Below you'll find mean nearest-neighbour distance and formation energy for 13 crystals that contain barium. These are calculated values. I used VASP with PBE. The mean atomic mass column comes straight from the formula, not from the calculations.

```
crystal,mean nearest-neighbour distance (Å),mean atomic mass (u),formation energy (eV/atom)
Ba6LiSc (P-6m2),4.073,109.48,0.1976
BaRh2B2 (I4/mmm),2.382,72.95,-0.4937
Ba3Hf3Al2O2 (P-4m2),2.554,103.34,-0.7239
BaMg2Sb2 (P-3m1),3.046,85.89,-0.7718
BaSrTi2Te6 (P-6m2),2.986,108.63,-0.9973
BaCaHg2O4 (P4/mmm),2.383,80.32,-1.3599
BaVS3 (P6_3/mmc),2.573,56.89,-1.3810
BaSrZr2Se6 (P-6m2),2.872,88.12,-1.5396
BaSr2Ru3O9 (P4/mmm),2.151,50.65,-1.7677
BaMoGeO6 (P312),2.019,44.66,-2.1526
Ba2NbPbO6 (P4/mmm),2.255,67.08,-2.3301
BaSrHfNbO6 (F-43m),2.220,59.23,-3.0820
Ba2SrHfTi2O9 (P3m1),2.150,52.03,-3.2155
```

The highest formation energy in the table belongs to Ba6LiSc (0.1976 eV/atom). The lowest belongs to Ba2SrHfTi2O9 (−3.2155 eV/atom). Crystals with a larger mean nearest-neighbour distance mostly have a higher formation energy as well. It's a tendency, not a rule. It doesn't hold for every pair. BaSrZr2Se6 has a mean nearest-neighbour distance of 2.872 Å and BaRh2B2 one of 2.382 Å. Still, the formation energy of BaSrZr2Se6 (−1.5396 eV/atom) is lower than that of BaRh2B2 (−0.4937 eV/atom).